**Calculated density, density of states near the Fermi level and volume per atom of crystals of four elements**

In this section I turn to 10 crystals of four elements. Their density, density of states near the Fermi level and volume per atom, as listed below, come from calculations with PBEsol that I carried out in VASP.

```
crystal,density (g/cm³),DOS within 0.2 eV of the Fermi level (states/eV per atom),volume per atom (Å³)
TiTaCo5Ru (Pmm2),11.046,1.157,11.736
HfCoNiSi2 (Cmme),8.944,0.572,13.081
CoNiIrSi6 (Imm2),6.523,0.261,13.530
ZrTiMoC (P-6m2),7.055,0.913,14.537
HfSi3Ge2C2 (Pm),5.636,0.150,15.912
FeNiHgPb (P4mm),13.054,0.844,16.611
InCu2AuSn2 (I4mm),9.806,0.383,19.087
ErScGaAu (F-43m),9.738,1.758,20.416
In3Ag3Bi2N2 (P4mm),9.001,0.399,20.552
Na2Mg2CS (Pmm2),1.867,0.072,20.553
```

Of the crystals in the table, FeNiHgPb has the highest density, 13.054 g/cm³, and Na2Mg2CS the lowest, 1.867 g/cm³. On the whole, crystals with a higher density also have a higher density of states near the Fermi level, although the rule is not without exceptions. A counterexample: InCu2AuSn2 (density 9.806 g/cm³, density of states near the Fermi level 0.383 states/eV per atom) and ZrTiMoC (density 7.055 g/cm³, density of states near the Fermi level 0.913 states/eV per atom). The density of InCu2AuSn2 is higher, yet its density of states near the Fermi level is lower. Although the density of InCu2AuSn2 (9.806 g/cm³) is close to that of ErScGaAu (9.738 g/cm³), their densities of states near the Fermi level differ markedly, at 0.383 states/eV per atom and 1.758 states/eV per atom. Averaged over the 3 crystals that contain carbon, the density is 4.853 g/cm³. For the remaining crystals the mean is 9.730 g/cm³. Some of these crystals exist only on paper, and calculations of this kind cannot settle whether all of them can be made.